For 9 crystals of three elements, we calculated Drude plasma energy and formation energy with PBEsol as implemented in Quantum ESPRESSO, and the results are collected below. The formula alone gives the mean atomic mass, so that column does not depend on the calculations.

```
crystal,mean atomic mass (u),Drude plasma energy (eV),formation energy (eV/atom)
TiTaW2 (P4mm),149,6.78,-0.0194
PdPtGe (I-4m2),125,6.78,-0.4512
AlCuAu2 (I-4m2),121,6.52,-0.2816
Ti2RuOs (Heusler),97,4.56,-0.7334
Al3NiPt (P3m1),67,5.35,-0.7864
TaSiC2 (R-3m),58,5.82,0.0580
Al3NiRu2 (P-3m1),57,4.99,-0.6940
VMoC (I-4m2),53,3.72,-0.2610
TiAl2Ni (P4/mmm),40,4.31,-0.5562
```

The mean atomic mass and the Drude plasma energy tend to go up together: where the mean atomic mass is higher, the Drude plasma energy is mostly higher as well. The tendency does not hold for Ti2RuOs compared with TaSiC2. Although the mean atomic mass of Ti2RuOs is higher, at 97 u against 58 u, its Drude plasma energy of 4.56 eV is lower than the 5.82 eV of TaSiC2.